The table lists the band gap, ionisation energy and electron affinity of 16 films that contain gallium, calculated with LDA in VASP 6.6.1. All structures were first relaxed with PBEsol.

```
crystal            crystal structure    film  band gap (eV)  ionisation energy (eV)  electron affinity (eV)
GaAgBrN(11-20)                   R3m  10.0 Å            0.7                     6.5                   5.798
Al4GaAs5(100)                   Imm2   6.0 Å            0.2                     5.5                   5.255
GaInN2(11-20)                   P3m1  10.1 Å            0.7                     5.7                   4.997
AlGaSbAs(11-20)                 P3m1   6.3 Å            0.4                     5.2                   4.811
GaBSb2(11-20)                    R3m   8.0 Å            0.3                     4.9                   4.595
GaTlTe2(101)                  I4/mcm  10.5 Å            0.4                     4.9                   4.442
LiGaO2(001)                 I4_1/amd  10.7 Å            1.5                     5.9                   4.401
Ga3AsP2(100)                   I-4m2   7.8 Å            0.9                     5.3                   4.392
GaInTe5(100)                     I-4   7.9 Å            1.1                     5.5                   4.360
AlGa2In2P5(11-20)                R3m   7.9 Å            1.2                     5.6                   4.353
Al2GaIn2As5(010)                  Cm   8.3 Å            1.1                     5.3                   4.263
Ga2SbAs(11-20)                   R3m   8.3 Å            0.7                     4.9                   4.236
GaSb(11-20)                 wurtzite  10.8 Å            0.8                     4.9                   4.100
GaInSbAs(11-20)                  R3m   4.3 Å            1.1                     5.1                   4.015
GaAlN2(11-20)                   P3m1   6.3 Å            2.2                     6.2                   3.927
ScGaN2(11-20)                   P3m1   8.4 Å            1.8                     4.7                   2.861
```

GaAlN2(11-20) has the largest band gap in the table, 2.2 eV, and Al4GaAs5(100) the smallest, 0.2 eV. Crystals with a larger band gap mostly have a smaller electron affinity. Counterexample: LiGaO2(001) and GaSb(11-20). Band gap: 1.5 eV and 0.8 eV. Electron affinity: 4.401 eV and 4.100 eV. So LiGaO2(001) has the larger band gap and yet the larger electron affinity. Average band gap of the 4 crystals that contain nitrogen: 1.4 eV. Of the others: 0.8 eV.